We calculated the distance to the site's neighbours, substitution energy and change in volume per atom of 8 point defects in crystals that contain oxygen. The method was PBEsol, and the program was VASP 6.6.1. The results fill the table below.

| crystal | crystal structure | defect | mean distance to neighbours (Å) | substitution energy (eV) | change in volume (%) |
|---|---|---|---|---|---|
| PbO2 | rutile | Se-doped, cell of 24 atoms | 2.63 | 2.493 | 5.295 |
| LuNbSi2O8 | I-4m2 | Ga-doped, cell of 36 atoms | 1.81 | 5.875 | 1.887 |
| Lu2O3 | P-3m1 | Pb-doped, −1.5% biaxial strain in the (0001) plane, cell of 30 atoms | 2.43 | 7.262 | 1.297 |
| Al2O3 | C2/m | Si-doped, cell of 30 atoms | 1.85 | 4.325 | 1.029 |
| MgTa2O6 | P4_2/mnm | Hf-doped, cell of 36 atoms | 2.06 | 0.502 | 0.989 |
| ZrTi2Pb3O9 | P4mm | Ga-doped, cell of 30 atoms | 2.10 | 1.162 | 0.670 |
| Ba2ZrHfO6 | P4/mmm | Sn-doped, cell of 40 atoms | 2.08 | 5.636 | -0.224 |
| LaAuO2 | P6_3/mmc | Mg-doped, cell of 32 atoms | 2.23 | 4.756 | -3.450 |

The distance to the site's neighbours ranges from 1.81 Å for Ga-doped LuNbSi2O8 up to 2.63 Å for Se-doped PbO2. The change in volume per atom and the distance to the site's neighbours show no clear link in this table.

The defect energies refer to the pure elements as the source and sink of atoms. The defects themselves are neutral.